This log entry collects the mean nearest-neighbour distance, density of states near the Fermi level and density of 14 crystals of space group Cm, calculated at the PBEsol level in VASP. Mean atomic mass comes from the chemical formula, not from the calculations.

| crystal | mean nearest-neighbour distance (Å) | mean atomic mass (u) | DOS within 0.2 eV of the Fermi level (states/eV per atom) | density (g/cm³) |
|---|---|---|---|---|
| Al4SbN3 | 1.9737 | 34 | 0.25 | 3.805 |
| Si4Ge3SnC2 | 2.0651 | 47 | 0.07 | 4.564 |
| Si4GeC | 2.0817 | 33 | 0.08 | 3.275 |
| Fe2CoPdB2 | 2.0942 | 50 | 0.86 | 8.728 |
| FeCo2NiB2 | 2.1016 | 42 | 1.06 | 8.287 |
| Ta2W3CN4 | 2.1826 | 98 | 0.35 | 15.751 |
| AlGa3InAs4N | 2.2786 | 66 | 0.05 | 5.359 |
| Ti2FeSeS3 | 2.3218 | 47 | 0.56 | 5.123 |
| HfSi4Ge5 | 2.4131 | 65 | 0.16 | 4.794 |
| TaWMoSi6 | 2.6179 | 70 | 0.25 | 8.485 |
| HfNbAs4 | 2.6258 | 95 | 0.37 | 8.571 |
| TaNbAl4Ni2 | 2.6464 | 62 | 0.75 | 7.189 |
| TaW2Mo2 | 2.7291 | 148 | 0.42 | 15.481 |
| In2Ag2Sb | 2.9489 | 113 | 0.37 | 8.625 |

The largest mean nearest-neighbour distance in the table belongs to In2Ag2Sb (2.9489 Å), the smallest mean nearest-neighbour distance to Al4SbN3 (1.9737 Å). There is a general tendency for a larger mean nearest-neighbour distance to come with a higher mean atomic mass. An exception is TaNbAl4Ni2 against Ta2W3CN4. Its mean nearest-neighbour distance is larger (2.6464 Å against 2.1826 Å), yet its mean atomic mass is lower (62 u against 98 u).